Calculated surface energy and density of states near the Fermi level of films that contain titanium

For 14 films that contain titanium, the surface energy and density of states near the Fermi level come from calculations with PBEsol in VASP 6.6.1. The table collects them.

| crystal | crystal structure | film | surface energy (J/m²) | DOS within 0.2 eV of the Fermi level (states/eV per atom) |
|---|---|---|---|---|
| LaTiAl4(11-20) | P6/mmm | 8.9 Å | 1.23 | 0.65 |
| TiCrSb2(10-10) | P-3m1 | 10.5 Å | 1.26 | 0.63 |
| TiIrO4(010) | P2_1/c | 4.6 Å | 1.51 | 0.81 |
| Ti3Sn2Sb2(100) | C2/m | 13.1 Å | 1.56 | 1.04 |
| Ti2SiGe3(100) | C2 | 8.6 Å | 1.65 | 0.52 |
| HfTiCN(110) | P4/mmm | 11.0 Å | 1.71 | 0.26 |
| TiH2(110) | fluorite | 9.3 Å | 1.91 | 0.56 |
| TiMoN(100) | I-4m2 | 4.2 Å | 2.01 | 0.81 |
| TiAlNi2(110) | Heusler | 8.2 Å | 2.04 | 0.72 |
| Ti2TaMo3(010) | Cmmm | 6.9 Å | 2.56 | 1.16 |
| TiCoSi(010) | Pnma | 3.7 Å | 2.57 | 0.89 |
| Hf3TiN2(010) | Amm2 | 7.5 Å | 2.58 | 0.86 |
| HfTi3N4(010) | C2/m | 7.6 Å | 3.05 | 0.55 |
| Ti2CO(10-10) | R-3m | 5.2 Å | 3.14 | 0.61 |

At the top of the range in density of states near the Fermi level is Ti2TaMo3(010), with 1.16 states/eV per atom. At the bottom is HfTiCN(110), with 0.26 states/eV per atom. No clear link between the density of states near the Fermi level and the surface energy appears in these results. The mean density of states near the Fermi level is 0.56 states/eV per atom for the 3 crystals that contain hafnium, and 0.76 states/eV per atom for the others.